Table of volume per atom and density for crystals that contain gallium

The table lists the volume per atom and density of 11 crystals that contain gallium. All values were calculated with SevenNet-l3i5 in SevenNet.

| crystal | structure | volume per atom (Å³) | density (g/cm³) |
|---|---|---|---|
| Na2LiGa3Se3S3 | P31m | 20.2 | 4.080 |
| GaAlN2 | R3m | 11.2 | 4.638 |
| Al5GaN6 | C2/m | 8.6 | 4.641 |
| LiGa2CuSe4 | I-4 | 23.2 | 4.707 |
| ScGaCuO4 | R3m | 11.6 | 4.950 |
| AlGa3Sb4 | I-42m | 29.7 | 5.055 |
| AlGa2InSb4 | Cm | 31.4 | 5.075 |
| AlGaO3 | R3c | 9.4 | 5.125 |
| GaInCu2O4 | P-3m1 | 12.7 | 6.122 |
| Al4GaBi3O12 | R3 | 10.9 | 7.581 |
| AlGaBi2O6 | R3 | 11.9 | 8.535 |

- Sorting by density gives no clear order in the volume per atom.
- Density follows from two numbers: the mean atomic mass and the volume per atom. Their ratio, in u per Å³, times 1.6605 gives g/cm³.
- A close density does not imply a close volume per atom. For GaAlN2 the values are 4.638 g/cm³ and 11.2 Å³. For LiGa2CuSe4 they are 4.707 g/cm³ and 23.2 Å³.
- The mean volume per atom is 11.3 Å³ for the 5 crystals that contain oxygen, and 20.7 Å³ for the rest.